Calculated mean nearest-neighbour distance and minimum optical phonon frequency of crystals that contain titanium

For 13 crystals that contain titanium, the table gives the mean nearest-neighbour distance and minimum optical phonon frequency as obtained from PBE calculations carried out with SIESTA.

```
crystal	mean nearest-neighbour distance (Å)	min. optical phonon at Γ (cm⁻¹)
YTiSO2 (P4/mmm)	2.2017	-164.62
Ti3WSi4 (Pmmm)	2.5804	46.95
TiSiO4 (Cmmm)	1.8455	68.09
Li4TiNb3 (Im-3m)	2.7143	73.31
Ti3Mo (Fm-3m)	2.7841	106.88
Ba2HfTiO6 (Fm-3m)	2.1972	111.54
Ti6ZnSn (P-6m2)	2.8914	113.95
TiTaRu2 (P4/mmm)	2.6965	119.63
TiTaAl6 (P4/mmm)	2.7233	135.92
TiWO4 (Cmmm)	1.9910	139.05
Ti2SeS (P-6m2)	2.5280	193.70
HfTiCN (P4/mmm)	2.2109	214.83
TiAl2 (Cmmm)	2.7356	217.58
```

The largest mean nearest-neighbour distance in the table belongs to Ti6ZnSn (2.8914 Å), the smallest to TiSiO4 (1.8455 Å). For these crystals, the minimum optical phonon frequency and the mean nearest-neighbour distance appear to be unrelated. In minimum optical phonon frequency, HfTiCN and TiAl2 hardly differ (214.83 cm⁻¹ against 217.58 cm⁻¹). In mean nearest-neighbour distance, however, they are well apart, at 2.2109 Å and 2.7356 Å. In the table, imaginary phonon frequencies are listed as negative numbers. Where one appears, the structure cannot be considered stable in this form. A calculation of this kind does not establish that a crystal can be made, and some of the crystals considered here exist only on paper.